The density and volume per atom shown for these 12 crystals that contain zinc are calculated values, obtained with PBE in VASP 6.6.1. Unlike the other columns, the mean atomic mass comes straight from the formula rather than from the calculations. PBE tends to overestimate volumes slightly, and the densities are correspondingly slightly low.

```
crystal,density (g/cm³),mean atomic mass (u),volume per atom (Å³)
Mg5ZnO6 (P4/mmm),4.04,23.57,9.7
KZnBe3 (cubic perovskite),2.50,26.30,17.4
Mg3Zn2O5 (Immm),4.80,28.37,9.8
Zn3Sb4O6F6 (I-43m),5.17,47.01,15.1
Zn2BeTeS2 (P6/mmm),5.20,55.25,17.6
Zn2CdSeS2 (P4/mmm),4.52,64.38,23.6
Zn2Ga (I4/mmm),6.60,66.83,16.8
Zn3CdSe4 (P-43m),5.17,78.05,25.1
ZnCd3O (P4mm),6.82,83.72,20.4
ZnCdSe2 (I-42d),5.24,83.93,26.6
HfZnN (P6_3/mmc),7.90,85.96,18.1
ZnW2 (cubic Laves),13.67,144.35,17.5
```

Crystals with a higher mean atomic mass tend to have a higher density as well. The rule does not hold for every pair. Zn2CdSeS2 has a higher mean atomic mass than Zn3Sb4O6F6 (64.38 u against 47.01 u), yet a lower density (4.52 g/cm³ against 5.17 g/cm³). Zn2CdSeS2 is the less dense of the two even though its atoms are heavier. The reason is that they take up more room, 23.6 Å³ per atom against 15.1 Å³ for Zn3Sb4O6F6. Density is mean atomic mass divided by volume per atom, so the larger volume outweighs the greater mass. KZnBe3 has the lowest density in the set, 2.50 g/cm³, while that of ZnW2 is the highest, at 13.67 g/cm³.